**Crystals that contain lithium: maximum zone-centre phonon frequency without LO shift and density**

We calculate the maximum zone-centre phonon frequency without LO shift and density of 17 crystals that contain lithium. We use MACE-MPA-0 and run the calculations in MACE. The table below shows the results.

```
crystal	max. phonon at Γ, no LO shift (cm⁻¹)	density (g/cm³)
LiAgPtSn (F-43m)	291	10.344
LiHf2BiO6 (Fm-3m)	875	8.058
NaLiLu2O4 (I-4m2)	445	7.394
LiHf2SbO6 (I-42m)	802	7.365
LiTbSn (half-Heusler)	372	6.530
LiNi3C (Pm-3m)	590	6.113
LiTi2BiO6 (P4/mmm)	785	5.744
Li2ZrWO6 (R3)	878	5.664
Li4Hg2SiGeO8 (Pm)	804	5.588
LiNdSO (P4/nmm)	512	4.890
CaLiIn2 (F-43m)	245	4.792
LiYTeSe (P3m1)	291	4.753
Li2InRhO4 (P-3m1)	788	4.664
Li4InAg3S4 (P-43m)	290	4.104
Li2VF6 (P-31m)	572	3.023
Na3LiI4 (P-43m)	225	2.832
RbLiSO4 (P6_3)	1115	2.829
```

LiAgPtSn has the highest density in the table, at 10.344 g/cm³. RbLiSO4 has the lowest, at 2.829 g/cm³. In this table the maximum zone-centre phonon frequency without LO shift and the density show no clear relation. Keep in mind that calculations of this kind cannot tell us whether every crystal here can be made. Some are only known on paper.